## Calculated ionisation energy, electron affinity and band gap for films that contain phosphorus

PBE calculations in GPAW 26.7.0 gave the ionisation energy, electron affinity and band gap listed here for 7 films that contain phosphorus. The structures used here came from an earlier relaxation with PBEsol.

| crystal | crystal structure | film | ionisation energy (eV) | electron affinity (eV) | band gap (eV) |
|---|---|---|---|---|---|
| AlGaInP3(010) | Cm | 3.9 Å | 5.66 | 3.689 | 1.98 |
| AlGa2P3(100) | Imm2 | 7.7 Å | 5.44 | 4.131 | 1.31 |
| AlGa2In3P6(100) | C2 | 12.0 Å | 5.30 | 4.002 | 1.30 |
| GaInAsP(010) | Cm | 8.1 Å | 5.04 | 3.839 | 1.20 |
| Al5As4P(010) | Cm | 8.0 Å | 5.44 | 4.292 | 1.15 |
| Al2SbP(11-20) | R3m | 8.2 Å | 4.98 | 4.076 | 0.91 |
| Cd2Si2SbP3(11-20) | – | 8 Å, Sb at the surface | 4.78 | 4.360 | 0.42 |

The band gap ranged from 0.42 eV for Cd2Si2SbP3(11-20) to 1.98 eV for AlGaInP3(010). In most pairs of crystals, the one with the higher ionisation energy also had the larger band gap.

Al5As4P(010) and AlGa2In3P6(100) did not fit the tendency. Al5As4P(010) had the higher ionisation energy, 5.44 eV against 5.30 eV, and still the smaller band gap, 1.15 eV against 1.30 eV. Of the crystals listed, 4 contain gallium. Their mean band gap was 1.45 eV, that of the others 0.83 eV.